Calculated values of longitudinal speed of sound and isotopically pure lattice thermal conductivity at 300 K for crystals of space group P-3m1

This brief records the longitudinal speed of sound and isotopically pure lattice thermal conductivity at 300 K calculated for 10 crystals of space group P-3m1. All values came from PET-MAD-S 1.6 calculations run in UPET 0.3.1.

| crystal | longitudinal speed of sound (km/s) | lattice thermal conductivity at 300 K, single isotopes (W/(m K)) |
|---|---|---|
| BaCa2Sb2 | 3.78 | 3 |
| CaCd2As2 | 4.03 | 2 |
| CaCd2P2 | 4.66 | 4 |
| Sr3SeS2 | 4.89 | 7 |
| Lu2InN3 | 5.46 | 19 |
| Ba3TiSn2O9 | 6.66 | 7 |
| Sc2InN3 | 7.91 | 14 |
| AlGa2N3 | 8.60 | 12 |
| YAl2N3 | 8.85 | 8 |
| Sc2AlN3 | 10.05 | 23 |

Crystals with a higher isotopically pure lattice thermal conductivity at 300 K mostly had a higher longitudinal speed of sound as well. An exception appeared between Lu2InN3 and YAl2N3. The isotopically pure lattice thermal conductivity at 300 K was 19 W/(m K) for Lu2InN3 and 8 W/(m K) for YAl2N3, but the longitudinal speed of sound was 5.46 km/s and 8.85 km/s, so the longitudinal speed of sound of Lu2InN3 was lower.